## Crystals that contain silicon: density, effective electron mass and band gap

This page collects calculated density, effective electron mass and band gap for 13 crystals that contain silicon. The calculations used LDA as implemented in SIESTA 5.4.2. The mean atomic mass is not a calculated result. It follows from the formula.

| crystal | mean atomic mass (u) | density (g/cm³) | electron mass (mₑ) | band gap (eV) |
|---|---|---|---|---|
| SiCO4 (P321) | 17 | 2.624 | 1.959 | 6.193 |
| Si3CO8 (C2/m) | 19 | 4.196 | 0.859 | 3.101 |
| Si3GeO8 (C2/m) | 24 | 4.876 | 0.547 | 3.798 |
| SiGeO4 (Cmmm) | 27 | 5.353 | 0.387 | 2.927 |
| Si3GeC2 (Cmc2_1) | 30 | 3.853 | 0.295 | 1.121 |
| K4SiSnO6 (P2_1/m) | 33 | 3.691 | 0.453 | 2.857 |
| ZnCdSiO4 (Imma) | 39 | 6.023 | 0.263 | 1.301 |
| HfSi3C4 (P3m1) | 39 | 5.601 | 0.399 | 0.872 |
| HfSiGe2O8 (Pmmm) | 40 | 6.828 | 0.329 | 1.533 |
| ZrSi2GeSn2N8 (Pm) | 41 | 4.980 | 0.324 | 1.515 |
| SiSn3O8 (Cmmm) | 43 | 6.474 | 0.214 | 0.987 |
| HfSiO4 (P321) | 45 | 3.809 | 0.992 | 4.911 |
| Hf2SiGeO8 (I-4) | 49 | 8.359 | 1.169 | 4.420 |

The effective electron mass mostly follows the band gap. A crystal whose band gap is larger usually also has a larger effective electron mass. Compare ZnCdSiO4 and HfSi3C4: the band gap of ZnCdSiO4 is larger (1.301 eV against 0.872 eV), while its effective electron mass of 0.263 mₑ is smaller than the 0.399 mₑ of HfSi3C4. At the two ends of the effective electron mass range are SiCO4, with 1.959 mₑ, and SiSn3O8, with 0.214 mₑ.